Calculated mean nearest-neighbour distance, formation energy and density of crystals of three elements

The table below lists 17 crystals of three elements with their mean nearest-neighbour distance, formation energy and density, all calculated with PET-OMAD-S in UPET 0.3.1.

| crystal | structure | mean nearest-neighbour distance (Å) | formation energy (eV/atom) | density (g/cm³) |
|---|---|---|---|---|
| MgSn2Br6 | P-31m | 2.750 | -1.07 | 4.47 |
| TiPtSi | half-Heusler | 2.529 | -0.98 | 9.03 |
| ZrHfC2 | R-3m | 2.314 | -0.97 | 9.77 |
| Li3PS4 | I-42m | 2.192 | -0.95 | 1.96 |
| HfSnN2 | Ima2 | 2.079 | -0.84 | 8.13 |
| Pb2SeS | R-3m | 2.982 | -0.54 | 8.06 |
| Cd2PbSe3 | P3m1 | 2.680 | -0.46 | 5.93 |
| AlGa5P6 | P3m1 | 2.354 | -0.42 | 3.85 |
| HgCdSe2 | P3m1 | 2.641 | -0.38 | 6.87 |
| Li2SnN2 | P-3m1 | 2.094 | -0.38 | 5.33 |
| PbBi2Te4 | I-4m2 | 3.104 | -0.14 | 7.68 |
| HfTi3C4 | P-43m | 2.051 | -0.13 | 5.68 |
| AlCu2Ag | R3m | 2.527 | -0.09 | 8.09 |
| In2AuSn2 | I4mm | 3.099 | -0.05 | 9.27 |
| Si2GeSn | Cm | 2.430 | 0.08 | 4.30 |
| In4As3N | Cmmm | 2.614 | 0.17 | 7.20 |
| WSiC2 | I-42d | 1.928 | 0.43 | 8.47 |

Looking at the density, ZrHfC2 comes out on top with 9.77 g/cm³, and Li3PS4 comes last with 1.96 g/cm³. The density and the mean nearest-neighbour distance appear unrelated in this table, at least in any clear way.